Listed are 7 indium-doped crystals. For each, substitution energy, distance to the site's neighbours and change in volume per atom were calculated with PET-OMat-S, using UPET.

| crystal | crystal structure | defect | substitution energy (eV) | mean distance to neighbours (Å) | change in volume (%) |
|---|---|---|---|---|---|
| AlMoSi | P3_212 | In-doped, cell of 27 atoms | 1.873 | 2.77 | 1.96 |
| Ba2AgSi3 | Fddd | In-doped, cell of 24 atoms | 0.512 | 2.64 | 2.62 |
| Ge7Sn | P3m1 | In-doped, cell of 32 atoms | 0.316 | 2.62 | -0.28 |
| Al2GaAs3 | P3m1 | In-doped, cell of 48 atoms | 0.364 | 2.61 | 0.94 |
| YFe2Si2 | I4/mmm | In-doped, cell of 25 atoms | 2.714 | 2.53 | 3.36 |
| AlGa2P3 | P3m1 | In-doped, cell of 48 atoms | 0.936 | 2.52 | 0.99 |
| Ge3N4 | P6_3/m | In-doped, cell of 28 atoms | 2.349 | 2.06 | 3.43 |

Of all entries, In-doped YFe2Si2 has the highest substitution energy, at 2.714 eV, and In-doped Ge7Sn the lowest, at 0.316 eV. The data show a general tendency for substitution energy to increase as change in volume per atom increases. One exception: change in volume per atom is 2.62 % for In-doped Ba2AgSi3 and 1.96 % for In-doped AlMoSi, while substitution energy is 0.512 eV for In-doped Ba2AgSi3 and 1.873 eV for In-doped AlMoSi, so the substitution energy of In-doped Ba2AgSi3 is lower despite its larger change in volume per atom. The defect energies assume neutral defects and exchange of atoms with the pure elements.